Calculated longitudinal speed of sound, mean nearest-neighbour distance and elastic constant C13 of crystals of space group P-6m2

Table 1 lists the longitudinal speed of sound, mean nearest-neighbour distance and elastic constant C13 of 10 crystals of space group P-6m2, calculated at the PBEsol level with VASP 6.6.1.

\begin{tabular}{lrrr}
\hline
crystal & longitudinal speed of sound (km/s) & mean nearest-neighbour distance (Å) & C13 (GPa) \\
\hline
VWN2 & 7.72 & 2.11 & 192 \\
Zr2TaNbN4 & 7.46 & 2.21 & 168 \\
Ta2AsP & 5.55 & 2.54 & 161 \\
Al2CuPt & 4.87 & 2.57 & 115 \\
NiCu3 & 5.36 & 2.49 & 105 \\
Ag3Pd & 4.19 & 2.81 & 87 \\
BaPdAs & 3.85 & 2.80 & 37 \\
Sr2Au2AsP & 3.89 & 2.78 & 30 \\
Y4P2Se3 & 4.31 & 2.78 & 25 \\
KSnPBr2 & 3.22 & 2.78 & 15 \\
\hline
\end{tabular}

With few exceptions, the elastic constant C13 is higher where the longitudinal speed of sound is higher. One departure from this trend involves Y4P2Se3 and BaPdAs: although the longitudinal speed of sound of Y4P2Se3 is higher (4.31 km/s versus 3.85 km/s), its elastic constant C13, 25 GPa, is lower than that of BaPdAs, 37 GPa. Of all entries, VWN2 has the highest elastic constant C13 (192 GPa) and KSnPBr2 the lowest (15 GPa). Of the crystals in the table, 4 contain phosphorus. Their mean elastic constant C13 is 58 GPa, whereas that of the others is 117 GPa.

Calculations of this kind do not show whether all of these crystals can be made, and some of them exist only on paper.